The table gives maximum zone-centre phonon frequency without LO shift, density and volume per atom of 19 crystals that contain palladium. These are calculated values, obtained with MEAM in LAMMPS. The mean atomic mass is not a calculated result. It follows from the formula.

| crystal | structure | max. phonon at Γ, no LO shift (cm⁻¹) | density (g/cm³) | mean atomic mass (u) | volume per atom (Å³) |
|---|---|---|---|---|---|
| Ni6Pd | Immm | 302 | 9.4 | 65.51 | 11.58 |
| V4Pd5 | I4/mmm | 239 | 9.4 | 81.76 | 14.44 |
| Co3Pd | Pmmm | 321 | 9.7 | 70.80 | 12.15 |
| Ni3Pd | P2_1/m | 282 | 9.7 | 70.62 | 12.05 |
| Ni5Pd2 | C2/m | 259 | 9.8 | 72.33 | 12.23 |
| Co2Pd | CdI2 type | 303 | 10.0 | 74.76 | 12.46 |
| Ni2Pd | I4/mmm | 255 | 10.0 | 74.60 | 12.37 |
| Ni5Pd3 | P2/m | 268 | 10.1 | 76.59 | 12.63 |
| Co5Pd3 | Pm | 314 | 10.1 | 76.74 | 12.60 |
| Cu3Pd | Cu3Au type | 212 | 10.2 | 74.26 | 12.05 |
| FePd | CsCl type | 244 | 10.3 | 81.13 | 13.13 |
| NiPd | P4/mmm | 244 | 10.4 | 82.56 | 13.12 |
| NiPd | P-3m1 | 258 | 10.4 | 82.56 | 13.12 |
| NiPd | C2/m | 245 | 10.5 | 82.56 | 13.08 |
| NiPd | CsCl type | 274 | 10.5 | 82.56 | 13.08 |
| Ni3Pd4 | R-3m | 266 | 10.7 | 85.97 | 13.36 |
| FePd3 | Pmmm | 196 | 10.9 | 93.78 | 14.26 |
| CuPd | CsCl type | 176 | 11.1 | 84.98 | 12.70 |
| AlPd8 | I4/mmm | 229 | 11.3 | 97.59 | 14.33 |

Crystals with a higher density mostly have a higher mean atomic mass as well. The trend fails for Cu3Pd and V4Pd5. Of the two, Cu3Pd has the higher density, at 10.2 g/cm³ against 9.4 g/cm³. Yet its mean atomic mass of 74.26 u is lower than the 81.76 u of V4Pd5. Why is V4Pd5 less dense than Cu3Pd despite heavier atoms? The volume per atom is larger: 14.44 Å³ for V4Pd5, 12.05 Å³ for Cu3Pd. Since density is mass per atom over volume per atom, the extra volume outweighs the extra mass.